Calculations with PBE, run in FLEUR, provide the densities of states near the Fermi level of the 11 crystals that contain cobalt in the table below. The crystal structures come from an earlier relaxation with PBEsol. The calculations do not produce the mean atomic mass. It follows from the formula.

| crystal | structure | mean atomic mass (u) | DOS within 0.2 eV of the Fermi level (states/eV per atom) |
|---|---|---|---|
| Co4NiCu2Pt | P2/m | 77.1 | 1.1 |
| FeCo2Pd | P4/mmm | 70.0 | 0.9 |
| Co2NiPtSi4 | Pm | 60.5 | 0.3 |
| CoPt2Si6 | I4/mmm | 68.6 | 0.2 |
| AlCo | P2_13 | 43.0 | 0.7 |
| FeCo3 | Pmm2 | 58.2 | 1.1 |
| Ga2FeCo | P4/mmm | 63.6 | 0.7 |
| NbCo6W | P-6m2 | 78.8 | 1.0 |
| LiCoTe2 | R-3m | 80.3 | 0.5 |
| CoNi2Sn6 | I4/mmm | 98.7 | 0.4 |
| ZnCo | WC type | 62.2 | 1.1 |

Across the table, the density of states near the Fermi level and the mean atomic mass vary without any evident connection.